Listed here are 12 crystals of space group R3m with their maximum zone-centre phonon frequency without LO shift, elastic constant C44 and elastic constant C11. I obtained every value from SevenNet-0 calculations run in SevenNet.

| crystal | max. phonon at Γ, no LO shift (cm⁻¹) | C44 (GPa) | C11 (GPa) |
|---|---|---|---|
| SiGe9 | 315.5 | 15.7 | 71 |
| Zn3Cu2O5 | 477.7 | 22.6 | 182 |
| Zn5Te4Se | 194.0 | 14.4 | 70 |
| Al2In2BiAs3 | 288.4 | 14.9 | 66 |
| NiSnSb2 | 225.8 | 3.5 | 62 |
| Si5Ge2Pb | 430.1 | 2.1 | 89 |
| Co2NiRuSi8 | 367.5 | 13.9 | 171 |
| Li2Cd2PN | 373.5 | 27.4 | 76 |
| ZrHfSn2O6 | 727.1 | 28.2 | 185 |
| MgZrNi2Sb2 | 216.5 | 34.4 | 146 |
| Al5SbP2N2 | 638.3 | 26.5 | 98 |
| Ga2In3Sb2As3 | 200.6 | 16.0 | 62 |

ZrHfSn2O6 has the highest maximum zone-centre phonon frequency without LO shift in the table, at 727.1 cm⁻¹, and Zn5Te4Se the lowest, at 194.0 cm⁻¹. Crystals with a higher maximum zone-centre phonon frequency without LO shift mostly have a higher elastic constant C11 as well. SiGe9 and MgZrNi2Sb2 go against this: SiGe9 has the higher maximum zone-centre phonon frequency without LO shift of the two (315.5 cm⁻¹ against 216.5 cm⁻¹), yet its elastic constant C11 is lower (71 GPa against 146 GPa).